**Films that contain zirconium, band gap, electron affinity, mean nearest-neighbour distance and surface energy**

Calculated values of the band gap, electron affinity, mean nearest-neighbour distance and surface energy follow for 9 films that contain zirconium. The method is PBE, and the program is VASP.

```
crystal         crystal structure    film  band gap (eV)  electron affinity (eV)  mean nearest-neighbour distance (Å)  surface energy (J/m²)
ZrTiS4(010)                P2_1/m   3.7 Å            1.4                     4.9                               2.3213                  0.193
ZrSnSe4(110)                 Imma   8.2 Å            0.4                     5.5                               2.6032                  0.219
Zr2SiSnO8(100)              I-4m2   6.8 Å            2.4                     4.8                               1.8578                  0.478
ZrTiO4(100)                  C2/m   5.2 Å            2.9                     3.2                               1.9209                  0.841
Sr2ZrSnO6(100)               I4/m   5.8 Å            3.0                     2.4                               2.1040                  0.914
Sr2ZrTiO6(100)               I4/m  11.4 Å            3.0                     3.1                               2.0612                  0.931
SrZrO3(100)                  Pnma   5.9 Å            3.2                     1.8                               2.0962                  0.966
ZrO2(001)                I4_1/amd   5.4 Å            3.5                     2.4                               2.0839                  1.085
ZrHfO4(010)                    Pc   5.1 Å            3.4                     3.8                               2.0099                  1.472
```

Crystals with a larger electron affinity mostly have a smaller band gap. ZrHfO4(010) and Sr2ZrSnO6(100) run against this tendency. ZrHfO4(010) has the larger electron affinity, 3.8 eV against 2.4 eV, but its band gap, 3.4 eV, is larger than the 3.0 eV of Sr2ZrSnO6(100). Mean electron affinity: 2.4 eV for the 3 crystals that contain strontium, 4.1 eV for the rest. The electron affinity ranges from 1.8 eV for SrZrO3(100) to 5.5 eV for ZrSnSe4(110).